Computed elastic constant C44, Poisson's ratio and estimated Vickers hardness of crystals of space group P3m1

The table lists elastic constant C44, Poisson's ratio and estimated Vickers hardness for 8 crystals of space group P3m1. All values were calculated with LDA in CP2K.

| crystal | C44 (GPa) | Poisson's ratio | estimated Vickers hardness (GPa) |
|---|---|---|---|
| Si3C | 71 | 0.269 | 9.5 |
| GaIn2Sb3 | 22 | 0.281 | 3.8 |
| AlIn2As3 | 28 | 0.285 | 4.8 |
| AlGa2SbP2 | 38 | 0.263 | 6.3 |
| Al4SbAs3 | 31 | 0.265 | 5.8 |
| Al3P2N | 46 | 0.283 | 8.0 |
| AlGaSbP | 30 | 0.268 | 5.5 |
| GaAlP2 | 41 | 0.259 | 7.7 |

Elastic constant C44 and estimated Vickers hardness put the crystals in one and the same order, with no exception. Of all entries, Si3C has the highest estimated Vickers hardness (9.5 GPa) and GaIn2Sb3 the lowest (3.8 GPa).